## Computed band gap and formation energy of crystals that contain barium

For 12 crystals that contain barium, the table gives the band gap and formation energy. The values come from calculations with r2SCAN, carried out in GPAW.

| crystal | structure | band gap (eV) | formation energy (eV/atom) |
|---|---|---|---|
| BaSrCo2O6 | P4/mmm | 0.000 | -1.87 |
| BaAs2 | P6/mmm | 0.000 | -0.88 |
| Ba3Al3Si2Ge | R32 | 0.000 | -0.50 |
| BaZn | CsCl type | 0.000 | -0.15 |
| BaSrS3 | I4_1md | 1.788 | -1.88 |
| Ba3ZrTi2O9 | P4mm | 2.202 | -3.43 |
| BaS | rock salt | 2.522 | -2.43 |
| Ba2Zr3SnO9 | P4/mmm | 3.538 | -3.22 |
| BaHfAl2O6 | R32 | 3.734 | -3.10 |
| Ba3Zr2HfO9 | P4/mmm | 3.777 | -3.61 |
| BaSrHf2O6 | Cmmm | 4.212 | -3.62 |
| BaWO4 | I4_1/amd | 4.912 | -2.83 |

At -0.15 eV/atom, the formation energy of BaZn is the highest in the table. At the other end stands BaSrHf2O6, with -3.62 eV/atom. Where the formation energy is higher, the band gap is usually smaller. One exception is BaWO4. Its formation energy of -2.83 eV/atom exceeds the -3.43 eV/atom of Ba3ZrTi2O9, but its band gap (4.912 eV) is larger than that of Ba3ZrTi2O9 (2.202 eV). The 7 crystals that contain oxygen have a mean formation energy of -3.10 eV/atom. The others average -1.17 eV/atom.